**Calculated bulk modulus, Poisson's ratio and Debye temperature of crystals that contain tantalum**

The 16 crystals that contain tantalum considered here were each calculated with MACE-MPA-0, using MACE 0.3.16, and their bulk modulus, Poisson's ratio and Debye temperature are collected in the table.

| crystal | structure | bulk modulus (GPa) | Poisson's ratio | elastic Debye temperature (K) |
|---|---|---|---|---|
| Ta3VN5 | Cm | 230.39 | 0.313 | 445 |
| TaIrWMo | F-43m | 276.94 | 0.430 | 209 |
| TaCo4Mo | P-6m2 | 218.58 | 0.328 | 393 |
| HfTaC2 | P-6m2 | 255.24 | 0.360 | 365 |
| TaWSi2Ge2 | Cm | 189.62 | 0.218 | 473 |
| TaMo2 | CdI2 type | 295.83 | 0.349 | 371 |
| TaMoN2 | Imm2 | 393.03 | 0.321 | 555 |
| TaNbRe2 | C2/m | 319.22 | 0.329 | 361 |
| YTaO4 | Pbcn | 169.06 | 0.298 | 471 |
| TaVO4 | Pmn2_1 | 147.15 | 0.306 | 448 |
| TaNbCr2O8 | C222 | 172.87 | 0.337 | 484 |
| TaAlO4 | Cmmm | 202.35 | 0.268 | 597 |
| Ta2Ag | CdI2 type | 128.06 | 0.370 | 203 |
| Sc2TaNbO8 | P1 | 155.16 | 0.305 | 509 |
| HfTaNb2C4 | Cmmm | 331.78 | 0.244 | 640 |
| TaNbAl2O8 | Pnc2 | 216.77 | 0.287 | 640 |

Crystals with a higher Poisson's ratio tend to have a lower Debye temperature, although the trend is not without exceptions. TaMoN2 and YTaO4 go against this tendency. TaMoN2 has the higher Poisson's ratio of the two (0.321 against 0.298). Yet its Debye temperature is higher: 555 K against 471 K. Averaged over the 4 crystals that contain molybdenum, the Poisson's ratio is 0.357. The remaining crystals average 0.303.